**The band gap, volume per atom and density of crystals that contain oxygen**

In the table below are the band gap, volume per atom and density of 9 crystals that contain oxygen. These values were not taken from elsewhere but calculated by us with TPSS in VASP 6.6.1. No calculation stands behind the mean atomic mass, which we obtained from the formula of each crystal.

\begin{tabular}{lrrrr}
\hline
crystal & band gap (eV) & volume per atom (Å³) & mean atomic mass (u) & density (g/cm³) \\
\hline
Sc3AlO6 (R3) & 4.48 & 11.0 & 25.78 & 3.909 \\
SiGeO4 (Cmmm) & 2.88 & 8.8 & 27.45 & 5.180 \\
Sc2GaInO6 (P-6m2) & 2.41 & 12.2 & 37.04 & 5.027 \\
LaAlO3 (cubic perovskite) & 3.47 & 10.9 & 42.78 & 6.517 \\
BaTiO3 (R3m) & 1.93 & 12.9 & 46.64 & 6.015 \\
Ba3Ti2SnO9 (Amm2) & 2.34 & 13.5 & 51.36 & 6.323 \\
Ta2O5 (C2/m) & 3.28 & 18.6 & 63.13 & 5.623 \\
InAgO2 (R-3m) & 0.27 & 15.1 & 63.67 & 7.000 \\
Bi2O3 (Pn-3m) & 0.00 & 17.0 & 93.19 & 9.090 \\
\hline
\end{tabular}

Of all the entries, Sc3AlO6 shows the largest band gap, namely 4.48 eV, and Bi2O3 the smallest, namely 0.00 eV. In most cases, the crystals whose band gap is larger are those whose mean atomic mass is lower. This tendency does not hold everywhere. LaAlO3 has a larger band gap than SiGeO4 (3.47 eV against 2.88 eV), yet its mean atomic mass of 42.78 u is higher than the 27.45 u of SiGeO4. Ta2O5 and Sc2GaInO6 form a further exception: Ta2O5 has the larger band gap of the two (3.28 eV against 2.41 eV), yet its mean atomic mass of 63.13 u is higher than the 37.04 u of Sc2GaInO6.